## Crystals of space group I-4: volume per atom, Debye temperature and elastic constant C33

Calculations with GFN1-xTB in tblite 0.8.0 give the volume per atom, Debye temperature and elastic constant C33 shown here. The set holds 14 crystals of space group I-4.

| crystal | volume per atom (Å³) | elastic Debye temperature (K) | C33 (GPa) |
|---|---|---|---|
| In5As4P | 27.753 | 189.7 | 69.5 |
| In5SbP4 | 27.774 | 225.4 | 82.9 |
| In5AsP4 | 26.857 | 241.6 | 85.8 |
| Ga4InAs5 | 24.214 | 260.1 | 86.0 |
| Ga4InAs4P | 23.875 | 277.3 | 90.4 |
| Ga5As4P | 23.694 | 291.4 | 86.8 |
| Al4GaAs5 | 22.133 | 309.6 | 88.8 |
| Al4SbAsP2 | 22.108 | 358.6 | 96.6 |
| Al4As2PN | 18.625 | 404.5 | 97.8 |
| Al5SbP4 | 21.856 | 406.8 | 98.5 |
| Al4GaAsP4 | 21.603 | 422.5 | 102.5 |
| Al5AsP4 | 21.437 | 448.3 | 101.8 |
| HfSi5N8 | 11.034 | 568.0 | 246.5 |
| Si5SnN8 | 10.915 | 640.3 | 242.4 |

There is a tendency here. Crystals with a higher Debye temperature mostly show a higher elastic constant C33 too. One exception is Ga5As4P compared with Ga4InAs4P. The Debye temperature of Ga5As4P is higher (291.4 K against 277.3 K). Its elastic constant C33, 86.8 GPa, is still lower than the 90.4 GPa of Ga4InAs4P. Of all the crystals here, Si5SnN8 has the highest Debye temperature. Its value is 640.3 K. The lowest Debye temperature is that of In5As4P, 189.7 K. Split the table in two. The 3 crystals that contain nitrogen average 537.6 K in Debye temperature, the others 311.9 K.